**Point defects in crystals that contain arsenic: defect formation energy and maximum shift of a host atom**

For 11 point defects in crystals that contain arsenic, the defect formation energy and maximum shift of a host atom were calculated at the PBEsol level using the unnamed code. The results are collected in the following table.

```
crystal,crystal structure,defect,defect formation energy (eV),max. shift of a host atom (Å)
GaIn3Sb2As2,Pm,"In interstitial, cell of 33 atoms",1.1,1.58
Sr2Au2AsP,P-6m2,"Au-on-As antisite, cell of 24 atoms",1.3,0.13
CsCd4As3,R-3m,"As vacancy (4-fold site), cell of 31 atoms",1.3,1.00
CuPtAsS2,Cmc2_1,"S vacancy (next to 1 As, 2 Cu and 1 Pt), cell of 29 atoms",2.1,0.44
Ga2In4As3P3,Cm,"P-on-Ga antisite (next to 1 As and 3 P), cell of 36 atoms",2.2,0.21
GaInAs2,P-4m2,"As interstitial, cell of 25 atoms",2.5,1.35
LuInAsCl,–,"In-on-Lu antisite, sheet, cell of 36 atoms",3.1,0.27
AlGaIn4As6,Cm,"In vacancy (site 2 of 2), cell of 35 atoms",3.3,0.45
Al3Ga4As7,R3m,"As vacancy (site 6 of 7), cell of 55 atoms",3.6,0.53
Nb8As3P5,Cm,"As interstitial, cell of 33 atoms",4.0,1.93
RuAs2,Pnnm,"As-on-Ru antisite, cell of 24 atoms",4.5,0.17
```

Knowing the maximum shift of a host atom of a crystal in this table says little about its defect formation energy. Reading down the defect formation energy column, the highest value is that of the As-on-Ru antisite in RuAs2, 4.5 eV, and the lowest value is that of the In interstitial in GaIn3Sb2As2, 1.1 eV.